**Crystals of three elements: calculated minimum direct gaps**

For 9 crystals of three elements I calculated the minimum direct gaps with PBE+rVV10L in VASP. The results are in the table that follows. I did not relax the structures in this step. They had been relaxed with PBE beforehand. Mean atomic masses are taken from the formulas, not from the calculations.

```
crystal                    mean atomic mass (u)  minimum direct gap (eV)
Na2PbO2 (C2/c)                            57.04                      1.9
Mg6SeS5 (P3m1)                            32.09                      2.6
NaLaO2 (I4_1/amd)                         48.47                      3.0
LaAlO3 (cubic perovskite)                 42.78                      3.6
CaZnF4 (I4_1/amd)                         30.24                      4.4
AlInO3 (R32)                              37.96                      2.6
ZrHfO4 (P2_1/m)                           55.62                      4.3
NaH2N (Fddd)                               9.75                      1.8
LiAg3Cl4 (C2/m)                           59.04                      1.4
```

I see no clear relation between mean atomic mass and minimum direct gap in this table. I find the largest minimum direct gap for CaZnF4, 4.4 eV, and the smallest minimum direct gap for LiAg3Cl4, 1.4 eV.